**Summary of minimum direct gap and mean nearest-neighbour distance for crystals of space group P2_1/m**

The following table summarises minimum direct gap and mean nearest-neighbour distance for 9 crystals of space group P2_1/m. The values were computed in the unnamed plane-wave code at the PBEsol level.

\begin{tabular}{lrr}
\hline
crystal & minimum direct gap (eV) & mean nearest-neighbour distance (Å) \\
\hline
SrTiO3 & 4.126 & 1.946 \\
HfSi2N4 & 2.265 & 1.779 \\
CdSO3 & 3.402 & 1.689 \\
VBiSe4 & 0.820 & 2.352 \\
Si3Ge & 0.180 & 2.362 \\
CsPH2O4 & 5.405 & 1.472 \\
SiGe & 0.542 & 2.374 \\
Si2GeN4 & 3.749 & 1.748 \\
Sc2GaInN4 & 1.371 & 2.194 \\
\hline
\end{tabular}

On the whole, the mean nearest-neighbour distance is smaller where the minimum direct gap is larger, although the tendency is not strict. One departure from this is found for SrTiO3 compared with CdSO3. The minimum direct gap is larger for SrTiO3 (4.126 eV against 3.402 eV), but the mean nearest-neighbour distance is larger (1.946 Å against 1.689 Å). The mean nearest-neighbour distance is largest for SiGe, with 2.374 Å, and smallest for CsPH2O4, with 1.472 Å.